The Poisson's ratio, density, transverse speed of sound and longitudinal speed of sound of crystals that contain gold

The calculations cover 18 crystals that contain gold. They were run with PET-OMat-S in UPET. The table collects the resulting Poisson's ratio, density, transverse speed of sound and longitudinal speed of sound.

```
crystal          structure  Poisson's ratio  density (g/cm³)  transverse speed of sound (km/s)  longitudinal speed of sound (km/s)
Al5Co4Au                Cm           0.3197             6.89                             2.904                               5.640
Mn3AuIrMo3              Pm           0.3321            12.62                             2.701                               5.386
Co3Au           Cu3Au type           0.2916            12.26                             2.671                               4.924
Ni2AgAu               C2/m           0.3489            12.18                             1.998                               4.147
AuPO2                 R-3m           0.3809             8.07                             1.896                               4.322
CuAuSn2              P-3m1           0.3518             9.56                             1.550                               3.242
Au4As5P                 Cm           0.3570             8.75                             1.517                               3.216
CuAu3Sn4              P2/m           0.3512            10.28                             1.514                               3.162
In4NiAuSn4              C2           0.3488             8.10                             1.450                               3.010
Au2As3                C2/m           0.3693             8.89                             1.415                               3.108
In6Ni2CuAg3Au3          R3           0.3999             9.99                             1.322                               3.237
ZrInCoAu              P4mm           0.4093            10.49                             1.321                               3.371
Cu2AuBi3             P-3m1           0.3822            11.25                             1.235                               2.828
ThErAu2               Pmma           0.4110            13.13                             1.134                               2.917
In2AgAuPd2           P-6m2           0.4387            11.28                             1.075                               3.255
ZnAu3           Cu3Au type           0.4346            15.86                             1.040                               3.059
Au4W                  I4/m           0.4478            18.49                             0.974                               3.166
In2AuSb3              Imm2           0.4512             6.39                             0.797                               2.671
```

Of all crystals in the table, Al5Co4Au has the highest longitudinal speed of sound, at 5.640 km/s. The lowest longitudinal speed of sound belongs to In2AuSb3, at 2.671 km/s. The transverse speed of sound and the longitudinal speed of sound tend to go together. A higher transverse speed of sound mostly comes with a higher longitudinal speed of sound.

Compare In4NiAuSn4 with In2AgAuPd2. The transverse speed of sound of In4NiAuSn4 is higher, 1.450 km/s against 1.075 km/s. But the longitudinal speed of sound of In4NiAuSn4 is lower, 3.010 km/s against 3.255 km/s. Consider the 3 crystals that contain cobalt. Their longitudinal speed of sound averages 4.645 km/s. For all other crystals, the average is 3.382 km/s.